# Debye temperature, mean nearest-neighbour distance and shear modulus of crystals of space group I4/mmm

The table below lists the Debye temperature, mean nearest-neighbour distance and shear modulus of 9 crystals of space group I4/mmm, as calculated with r2SCAN in the unnamed plane-wave code.

| crystal | elastic Debye temperature (K) | mean nearest-neighbour distance (Å) | shear modulus (GPa) |
|---|---|---|---|
| CoSi2 | 591 | 2.3101 | 89 |
| Y3InN4 | 572 | 2.4062 | 113 |
| Ni8W | 448 | 2.4797 | 98 |
| Sc2Ga4FeGe2 | 364 | 2.5569 | 49 |
| NbAl5Ir2 | 481 | 2.5944 | 110 |
| Al2NiPt5 | 359 | 2.7042 | 109 |
| Al4Pt | 394 | 2.7337 | 57 |
| Cr2Pd5Pt | 321 | 2.7505 | 65 |
| La2Sb | 226 | 3.3269 | 32 |

As the mean nearest-neighbour distance increases, the Debye temperature mostly decreases. Compare NbAl5Ir2 with Ni8W. The mean nearest-neighbour distance is larger for NbAl5Ir2 (2.5944 Å, against 2.4797 Å), while the Debye temperature of NbAl5Ir2 is higher (481 K, against 448 K). La2Sb shows the largest mean nearest-neighbour distance in the table (3.3269 Å), while the smallest belongs to CoSi2 (2.3101 Å).